**Calculated density and effective electron mass for crystals that contain selenium**

What follows is a table of 8 crystals that contain selenium, each given with its density and effective electron mass. None of these figures was measured: they come from calculations with r2SCAN+D3(BJ)-ATM, carried out in the unnamed code.

| crystal | density (g/cm³) | electron mass (mₑ) |
|---|---|---|
| Zn4TeSe3 (P3m1) | 5.44 | 0.13 |
| GaCuSeS (Cc) | 5.10 | 0.13 |
| In4TeSeS2 (P3m1) | 5.12 | 0.14 |
| MgZn3Se4 (Cc) | 4.77 | 0.15 |
| LiGaSe2 (I-42d) | 4.24 | 0.28 |
| SnSeS (P3m1) | 5.11 | 0.38 |
| GeSn2Se3S3 (P31m) | 4.97 | 0.39 |
| Bi2SeO6 (Ccce) | 7.92 | 0.48 |

The spread in density is bounded by LiGaSe2, at 4.24 g/cm³, and Bi2SeO6, at 7.92 g/cm³. No consistent connection between density and effective electron mass can be read from these values. In4TeSeS2 and SnSeS have nearly the same density, 5.12 g/cm³ and 5.11 g/cm³, but clearly different effective electron masses: 0.14 mₑ and 0.38 mₑ.